# Maximum zone-centre phonon frequency without LO shift, bulk modulus and mean nearest-neighbour distance in a set of crystals of three elements

Using the unnamed code with PBEsol, we calculated the maximum zone-centre phonon frequency without LO shift, bulk modulus and mean nearest-neighbour distance for 14 crystals of three elements. The table shows what came out.

| crystal | structure | max. phonon at Γ, no LO shift (cm⁻¹) | bulk modulus (GPa) | mean nearest-neighbour distance (Å) |
|---|---|---|---|---|
| VIrO4 | Cmmm | 711.21 | 275 | 1.92 |
| WMoN2 | Pmc2_1 | 655.84 | 380 | 2.14 |
| TaNb2W5 | I4/mmm | 265.19 | 272 | 2.76 |
| Nb2CoRu | P4/mmm | 218.22 | 227 | 2.66 |
| SrAl2Ag | P4/mmm | 266.56 | 55 | 2.91 |
| Hf3TaC4 | Pm-3m | 603.30 | 274 | 2.28 |
| TiCuAg2 | P3m1 | 244.55 | 125 | 2.71 |
| PtIrSi2 | Pmc2_1 | 444.89 | 218 | 2.40 |
| ZnCuS2 | P-4m2 | 322.29 | 86 | 2.25 |
| Al4GaCu5 | P4/mmm | 371.76 | 124 | 2.58 |
| TaNbN2 | P4/mmm | 493.31 | 346 | 2.19 |
| MgPbO3 | R3c | 563.17 | 127 | 2.08 |
| La2Ni2Sn | P4/mbm | 146.99 | 79 | 2.76 |
| LaFe2As2 | I4/mmm | 329.13 | 115 | 2.47 |

Of the crystals in the table, SrAl2Ag has the largest mean nearest-neighbour distance, at 2.91 Å, and VIrO4 has the smallest mean nearest-neighbour distance, at 1.92 Å. The maximum zone-centre phonon frequency without LO shift and the mean nearest-neighbour distance mostly move in opposite directions here. Not every pair fits. SrAl2Ag has a maximum zone-centre phonon frequency without LO shift of 266.56 cm⁻¹ and Nb2CoRu one of 218.22 cm⁻¹, so the maximum zone-centre phonon frequency without LO shift of SrAl2Ag is higher, but the mean nearest-neighbour distance of SrAl2Ag is larger: 2.91 Å, compared with 2.66 Å for Nb2CoRu.